## Crystals of two elements: density of states near the Fermi level, volume per atom and density

The density of states near the Fermi level, volume per atom and density shown here for 8 crystals of two elements come from LDA calculations run in SIESTA. No calculation is involved in the mean atomic mass, which is taken from the formula.

| crystal | DOS within 0.2 eV of the Fermi level (states/eV per atom) | mean atomic mass (u) | volume per atom (Å³) | density (g/cm³) |
|---|---|---|---|---|
| Cu3Ir (P6_3/mmc) | 0.893 | 95.7 | 11.754 | 13.522 |
| CuRu3 (Pmm2) | 1.161 | 91.7 | 12.746 | 11.945 |
| HfZn2 (cubic Laves) | 1.100 | 103.1 | 14.912 | 11.479 |
| Ta3Ir (Pm-3n) | 0.457 | 183.8 | 16.351 | 18.662 |
| TiSe (WC type) | 0.211 | 63.4 | 16.434 | 6.408 |
| Ga2Pd (antifluorite) | 0.364 | 82.0 | 16.749 | 8.125 |
| CaPd (CsCl type) | 0.388 | 73.2 | 19.743 | 6.161 |
| NiSb2 (Pnnm) | 0.409 | 100.7 | 20.377 | 8.209 |

The table shows a tendency for a higher density of states near the Fermi level to go along with a higher density. Not every pair follows this. For CuRu3, the density of states near the Fermi level is higher than for Ta3Ir (1.161 states/eV per atom against 0.457 states/eV per atom), but the density is lower (11.945 g/cm³ against 18.662 g/cm³). Density of states near the Fermi level ranges from 0.211 states/eV per atom for TiSe to 1.161 states/eV per atom for CuRu3. With LDA, volumes tend to come out slightly too small, so the densities are slightly too high.